### Defect formation energy, maximum gap near the Fermi level and maximum atomic spin moment in nitrogen vacancies in crystals that contain nitrogen

The table lists the defect formation energy, maximum gap near the Fermi level and maximum atomic spin moment of 8 nitrogen vacancies in crystals that contain nitrogen, calculated with PBE in SIESTA 5.4.2.

```
crystal    crystal structure                                               defect  defect formation energy (eV)  max. gap near the Fermi level (eV)  max. spin moment of an atom (μB)
Si2CN4                  Aea2            N vacancy (3-fold site), cell of 27 atoms                         4.923                               1.464                              0.33
MgZnSi2N4                 Pc            N vacancy (site 4 of 4), cell of 31 atoms                         5.327                               1.686                              0.33
Al5GaN6                   Cm            N vacancy (site 3 of 6), cell of 35 atoms                         6.266                               2.506                              0.17
LiSiNO                Pca2_1                          N vacancy, cell of 31 atoms                         5.548                               2.061                              0.33
Hf5GeN8                  I-4  N vacancy (next to 1 Ge and 2 Hf), cell of 27 atoms                         3.000                               0.911                              0.32
Si3N4                  I-43d                          N vacancy, cell of 27 atoms                         5.310                               1.697                              0.21
AlBN2                  P-4m2                          N vacancy, cell of 31 atoms                         4.377                               1.851                              0.26
Si3Ge3N8                  C2            N vacancy (site 4 of 4), cell of 27 atoms                         3.018                               0.769                              0.29
```

In most cases, the maximum gap near the Fermi level is larger where the defect formation energy is higher. Comparing the N vacancy in MgZnSi2N4 with the N vacancy in AlBN2 gives a counterexample. The defect formation energy of the N vacancy in MgZnSi2N4 (5.327 eV) exceeds that of the N vacancy in AlBN2 (4.377 eV), while the maximum gap near the Fermi level of the N vacancy in MgZnSi2N4 (1.686 eV) is smaller than that of the N vacancy in AlBN2 (1.851 eV). The lowest defect formation energy in the table is that of the N vacancy in Hf5GeN8 (3.000 eV), and the highest defect formation energy is that of the N vacancy in Al5GaN6 (6.266 eV). The defects are neutral, and their energies refer to atoms exchanged with the pure elements.